**Band gap and mean nearest-neighbour distance for crystals that contain yttrium, as calculated**

For 9 crystals that contain yttrium, the table gives the band gap and mean nearest-neighbour distance. These are calculated values, obtained with PBEsol in VASP. The mean atomic mass is not a result of the calculations. It follows directly from the formula of each crystal.

<table>
<tr><th>crystal</th><th>structure</th><th>mean atomic mass (u)</th><th>band gap (eV)</th><th>mean nearest-neighbour distance (Å)</th></tr>
<tr><td>YSc6N7</td><td>R-3m</td><td>33</td><td>0.000</td><td>2.258</td></tr>
<tr><td>YFeNi3Pt</td><td>P-6m2</td><td>86</td><td>0.000</td><td>2.504</td></tr>
<tr><td>Ba2YCu3O7</td><td>Pmmm</td><td>51</td><td>0.000</td><td>2.074</td></tr>
<tr><td>YSc2AlO6</td><td>P4/mmm</td><td>30</td><td>0.000</td><td>2.146</td></tr>
<tr><td>LaYIn2O6</td><td>P4/mmm</td><td>55</td><td>1.630</td><td>2.215</td></tr>
<tr><td>YAl4GaN6</td><td>Cm</td><td>29</td><td>2.720</td><td>1.919</td></tr>
<tr><td>NaYZr2O6</td><td>Pmm2</td><td>39</td><td>3.465</td><td>2.059</td></tr>
<tr><td>LaYScAlO6</td><td>I-4</td><td>40</td><td>3.500</td><td>2.006</td></tr>
<tr><td>Y3GaO6</td><td>Cmc2_1</td><td>43</td><td>3.723</td><td>2.029</td></tr>
</table>

The mean nearest-neighbour distance and the band gap tend to move in opposite directions: crystals with a larger mean nearest-neighbour distance usually have a smaller band gap. One exception: LaYIn2O6 has a larger mean nearest-neighbour distance than Ba2YCu3O7 (2.215 Å against 2.074 Å), while its band gap is larger (1.630 eV against 0.000 eV). Although Ba2YCu3O7 and NaYZr2O6 are nearly equal in mean nearest-neighbour distance, at 2.074 Å and 2.059 Å, they differ clearly in band gap, at 0.000 eV and 3.465 eV.